# Effective hole mass, effective electron mass and band gap of crystals that contain oxygen

Below are effective hole mass, effective electron mass and band gap of 7 crystals that contain oxygen. None of the values is measured. They were computed in Quantum ESPRESSO 7.5 with PBE+U. These calculations start from structures relaxed with PBEsol. The mean atomic mass is not a calculated result. It follows from the formula.

\begin{tabular}{lrrrrr}
\hline
crystal & structure & hole mass (mₑ) & electron mass (mₑ) & band gap (eV) & mean atomic mass (u) \\
\hline
AlFeBi2O6 & R3 & 1.8 & 1.37 & 2.101 & 60 \\
Si2SnCO8 & Immm & 1.7 & 0.38 & 2.719 & 26 \\
HfTiPb2O6 & P4/mmm & 0.5 & 0.27 & 2.356 & 74 \\
HfSi2SnO8 & Immm & 1.6 & 0.35 & 2.619 & 40 \\
MgZn2O3 & I-4m2 & 0.7 & 0.25 & 1.927 & 34 \\
ScZnAlO4 & R3m & 2.4 & 0.41 & 3.591 & 29 \\
NaSbSeO & R3m & 1.0 & 0.31 & 1.323 & 60 \\
\hline
\end{tabular}

The effective electron mass and the effective hole mass tend to rise together. Crystals with a larger effective electron mass mostly have a larger effective hole mass. Not every pair fits. For AlFeBi2O6, the effective electron mass is 1.37 mₑ, larger than the 0.41 mₑ of ScZnAlO4. Its effective hole mass of 1.8 mₑ is smaller than the 2.4 mₑ of ScZnAlO4. The largest effective electron mass belongs to AlFeBi2O6, at 1.37 mₑ. The smallest belongs to MgZn2O3, at 0.25 mₑ. These calculations do not show whether all of these crystals can be made. Some exist only on paper.